Table of minimum direct gap, surface energy and ionisation energy for films with (10-10) faces

Listed below are 11 films with (10-10) faces with their minimum direct gap, surface energy and ionisation energy, as calculated with PBEsol in VASP.

```
crystal               crystal structure    film  minimum direct gap (eV)  surface energy (J/m²)  ionisation energy (eV)
CaLiP(10-10)                      P-62m  18.0 Å                     1.01                  1.080                   2.878
AlN(10-10)                     P6_3/mmc   8.6 Å                     1.90                  1.986                   4.845
CuH(10-10)                     wurtzite   9.8 Å                     1.11                  0.568                   4.385
InAs(10-10)                    wurtzite   7.5 Å                     0.81                  0.456                   4.931
GaAs(10-10)                    wurtzite   6.9 Å                     1.10                  0.577                   4.982
GaSb(10-10)                    wurtzite  11.2 Å                     0.60                  0.475                   4.481
AlAgO2(10-10)                  P6_3/mmc   7.5 Å                     2.18                  1.005                   5.211
Al2Ga3SbAs3N3(10-10)               P31m  15.4 Å                     0.59                 −0.539                   4.737
BeO(10-10)                     wurtzite  14.0 Å                     5.89                  1.529                   7.122
Cd3Hg3TeSe2S3(10-10)               P31m  19.3 Å                     0.40                  0.226                   5.419
CdS(10-10)                     wurtzite   7.2 Å                     1.60                  0.374                   5.923
```

The surface energy ranged from −0.539 J/m² for Al2Ga3SbAs3N3(10-10) to 1.986 J/m² for AlN(10-10). A larger minimum direct gap mostly went together with a higher surface energy. The tendency did not hold for CdS(10-10) and CaLiP(10-10). With a larger minimum direct gap (1.60 eV against 1.01 eV), CdS(10-10) nevertheless had the lower surface energy of the two (0.374 J/m² against 1.080 J/m²). Divided into the 3 crystals that contain arsenic and the remaining ones, the table gave mean values of surface energy of 0.165 J/m² and 0.905 J/m². Although the minimum direct gap of GaSb(10-10) (0.60 eV) was close to that of Al2Ga3SbAs3N3(10-10) (0.59 eV), the surface energy differed markedly between them, 0.475 J/m² against −0.539 J/m².